# Minimum optical phonon frequency, density and volume per atom of crystals that contain tellurium

For 15 crystals that contain tellurium, the minimum optical phonon frequency, density and volume per atom were calculated with PBE in the unnamed plane-wave code and collected in the table below. The column of mean atomic mass was derived from the chemical formula alone and was not calculated.

| crystal | structure | min. optical phonon at Γ (cm⁻¹) | density (g/cm³) | volume per atom (Å³) | mean atomic mass (u) |
|---|---|---|---|---|---|
| Pb6TeSe5 | P3m1 | 19 | 6.4 | 37.91 | 147.14 |
| Pb6TeSe4S | P-6m2 | 17 | 6.4 | 37.33 | 143.23 |
| CdSnPb4Te6 | P-3m1 | 23 | 7.5 | 33.80 | 152.13 |
| HgZnTe2 | R3m | 28 | 6.5 | 33.04 | 130.29 |
| Zn2Hg3Te3Se2 | R3m | 17 | 6.7 | 31.36 | 127.33 |
| GaCuTe2 | I-42d | 56 | 5.7 | 28.25 | 97.12 |
| Cr4AlCuTe8 | F-43m | 69 | 6.0 | 26.29 | 94.24 |
| LiYTeSe | P3m1 | 89 | 4.8 | 26.16 | 75.60 |
| Hg2TeS | P4/mmm | -28 | 9.1 | 25.55 | 140.21 |
| CeTeO | half-Heusler | -131 | 6.1 | 25.55 | 94.57 |
| Cd2TeS | P4/mmm | -65 | 6.4 | 24.94 | 96.12 |
| Ge2TeS | P4/mmm | -158 | 5.3 | 23.97 | 76.23 |
| CaLaAgTeO6 | F-43m | -260 | 5.9 | 14.42 | 51.05 |
| NaSrLaTeO6 | F-43m | -219 | 5.8 | 13.59 | 47.31 |
| SrLaCuTeO6 | F-43m | -212 | 6.4 | 13.28 | 51.37 |

In most pairs of crystals, the one with the larger volume per atom also had the higher minimum optical phonon frequency. Not every pair followed it. Pb6TeSe4S had a larger volume per atom than LiYTeSe (37.33 Å³ against 26.16 Å³), but a minimum optical phonon frequency of 17 cm⁻¹, which was lower than the 89 cm⁻¹ of LiYTeSe. Of all entries, LiYTeSe had the highest minimum optical phonon frequency, at 89 cm⁻¹, and CaLaAgTeO6 the lowest, at -260 cm⁻¹. The 3 crystals that contain lanthanum had a mean minimum optical phonon frequency of -230 cm⁻¹, the others one of -5 cm⁻¹.

Where the phonon table showed a negative frequency, that frequency was in fact imaginary, and the structure was therefore not stable in this form.